Calculated maximum gap near the Fermi level, distance to the site's neighbours and change in volume per atom of point defects in crystals that contain magnesium

Listed below are the maximum gap near the Fermi level, distance to the site's neighbours and change in volume per atom of 12 point defects in crystals that contain magnesium. All values were obtained from PBEsol calculations in VASP.

```
crystal    crystal structure                      defect  max. gap near the Fermi level (eV)  mean distance to neighbours (Å)  change in volume (%)
Mg3CdO4                P-4m2  Al-doped, cell of 32 atoms                               1.527                             1.81                  −0.5
Mg4TiSiO8               P3m1                     12.5% F                               4.146                             2.01                   1.8
Mg2SiSnO6                 R3  Sb-doped, cell of 40 atoms                               2.729                             2.09                   4.7
Mg2ZnO3                P-3m1  Li-doped, cell of 24 atoms                               3.554                             2.14                  −1.4
MgZn3Cl8                  P1   S-doped, cell of 24 atoms                               3.099                             2.26                  −1.9
MgSe                wurtzite                     6.25% S                               2.555                             2.47                  −0.9
MgZn2CdS4               Amm2  In-doped, cell of 32 atoms                               1.499                             2.61                   1.8
Mg2CdSe2S             Cmc2_1                    8.33% As                               1.323                             2.61                   0.2
Mg3P2                  Pn-3m                    12.5% Se                               0.337                             2.76                   1.6
MgTe                wurtzite  Sb-doped, cell of 36 atoms                               1.956                             2.81                   0.2
Mg4TeSeS2               Imma  Br-doped, cell of 32 atoms                               0.757                             2.95                   2.3
MgZnHgTe3               Imm2                    6.67% Cl                               0.761                             2.96                   1.1
```

A larger maximum gap near the Fermi level is mostly accompanied by a smaller distance to the site's neighbours in this table. An exception is S-doped MgZn3Cl8: its maximum gap near the Fermi level is larger than that of Al-doped Mg3CdO4 (3.099 eV against 1.527 eV), yet its distance to the site's neighbours is larger (2.26 Å against 1.81 Å). The maximum gap near the Fermi level is almost equal for Al-doped Mg3CdO4 and In-doped MgZn2CdS4, at 1.527 eV and 1.499 eV. The distance to the site's neighbours, in contrast, is 1.81 Å for Al-doped Mg3CdO4 and 2.61 Å for In-doped MgZn2CdS4.